### Volume per atom and density for a set of crystals that contain silicon

Below are 12 crystals that contain silicon with their volume per atom and density, as calculated using the unnamed code with PBE. No calculation is behind the mean atomic mass. It is fixed by the formula.

\begin{tabular}{lrrrr}
\hline
crystal & structure & volume per atom (Å³) & density (g/cm³) & mean atomic mass (u) \\
\hline
Si2Sn3 & P-6m2 & 23.5 & 5.8 & 82 \\
Si4S & R-3m & 21.5 & 2.2 & 29 \\
MoSi5 & P4/mmm & 21.3 & 3.1 & 39 \\
Si7Ge & Amm2 & 20.8 & 2.7 & 34 \\
SiCl & Fd-3m & 18.6 & 2.8 & 32 \\
Si2As2O & P6/mmm & 17.0 & 4.3 & 44 \\
Si2C & I4/mmm & 14.3 & 2.6 & 23 \\
Fe4Si & F-43m & 14.1 & 5.9 & 50 \\
Si3O & Cu3Au type & 13.1 & 3.2 & 25 \\
SiB2 & Cmmm & 12.0 & 2.3 & 17 \\
SiC & WC type & 9.1 & 3.7 & 20 \\
SiC4 & P4/mmm & 7.7 & 3.3 & 15 \\
\hline
\end{tabular}

Where volume per atom is larger, mean atomic mass is usually higher too. One exception: Si4S has the larger volume per atom (21.5 Å³ against 14.1 Å³ for Fe4Si), yet its mean atomic mass (29 u) is lower than that of Fe4Si (50 u). At the top of the volume per atom range sits Si2Sn3 with 23.5 Å³. At the bottom is SiC4 with 7.7 Å³. With a volume per atom of 14.3 Å³ for Si2C and 14.1 Å³ for Fe4Si, the two are close in volume per atom. Their mean atomic masses, 23 u and 50 u, are not. The 3 crystals that contain carbon have a mean volume per atom of 10.4 Å³. The others average 18.0 Å³.